### Crystals of space group P-6m2: calculated formation energy and mean nearest-neighbour distance

The table below lists the formation energy and mean nearest-neighbour distance of 11 crystals of space group P-6m2, all calculated with r2SCAN in VASP 6.6.1.

```json
[
  {"crystal": "Al3Ni", "formation energy (eV/atom)": -0.2056, "mean nearest-neighbour distance (Å)": 2.538},
  {"crystal": "ZrTaInC", "formation energy (eV/atom)": -0.6787, "mean nearest-neighbour distance (Å)": 2.444},
  {"crystal": "La2HfN2O2", "formation energy (eV/atom)": -2.4871, "mean nearest-neighbour distance (Å)": 2.272},
  {"crystal": "CuAg2Sn", "formation energy (eV/atom)": 0.2125, "mean nearest-neighbour distance (Å)": 2.785},
  {"crystal": "In2BiSb3", "formation energy (eV/atom)": 0.1411, "mean nearest-neighbour distance (Å)": 3.148},
  {"crystal": "Cr3W2N5", "formation energy (eV/atom)": -0.3490, "mean nearest-neighbour distance (Å)": 2.083},
  {"crystal": "Mg14AlSb", "formation energy (eV/atom)": -0.0190, "mean nearest-neighbour distance (Å)": 3.090},
  {"crystal": "V4AsPC2", "formation energy (eV/atom)": -0.7323, "mean nearest-neighbour distance (Å)": 2.167},
  {"crystal": "HfTaWC", "formation energy (eV/atom)": -0.2233, "mean nearest-neighbour distance (Å)": 2.379},
  {"crystal": "Na4SrCS", "formation energy (eV/atom)": -0.0228, "mean nearest-neighbour distance (Å)": 2.704},
  {"crystal": "RbIn6Ag4", "formation energy (eV/atom)": -0.1144, "mean nearest-neighbour distance (Å)": 2.973}
]
```

In these crystals, a higher formation energy generally goes along with a larger mean nearest-neighbour distance. The trend does not hold for every pair. For CuAg2Sn the formation energy is 0.2125 eV/atom, higher than the -0.0190 eV/atom of Mg14AlSb, but the mean nearest-neighbour distance of CuAg2Sn is 2.785 Å, which is smaller than the 3.090 Å found for Mg14AlSb. Cr3W2N5 and La2HfN2O2 also go against the tendency. Although the formation energy of Cr3W2N5 is higher (-0.3490 eV/atom compared with -2.4871 eV/atom for La2HfN2O2), its mean nearest-neighbour distance of 2.083 Å is smaller than the 2.272 Å found for La2HfN2O2. Among all entries, the highest formation energy is found for CuAg2Sn and the lowest formation energy for La2HfN2O2, with values of 0.2125 eV/atom and -2.4871 eV/atom respectively.